This table gives calculated values of the effective electron mass and band gap for 6 crystals of space group P-3m1, obtained with PBEsol in FLEUR. The mean atomic masses are determined by the formulas, not by the calculations.

```
crystal   electron mass (mₑ)  band gap (eV)  mean atomic mass (u)
SrCd2F6                 0.50          3.635                 47.38
LuYAl2O6                0.39          3.490                 41.38
Sr3SO2                  0.46          2.135                 54.49
Li2CuBr3                0.29          1.993                 52.86
CsAu3O2                 0.76          1.668                125.97
Y2InN3                  0.41          1.242                 55.78
```

The band gap is largest for SrCd2F6 (3.635 eV) and smallest for Y2InN3 (1.242 eV). With some exceptions, the crystals with larger band gaps are those with lower mean atomic masses. The tendency does not hold for SrCd2F6 and LuYAl2O6. The band gap of SrCd2F6, 3.635 eV, is larger than that of LuYAl2O6, 3.490 eV, but its mean atomic mass, 47.38 u, is higher than the 41.38 u of LuYAl2O6.

As is usual for PBEsol, the calculated band gaps tend to lie below measured values.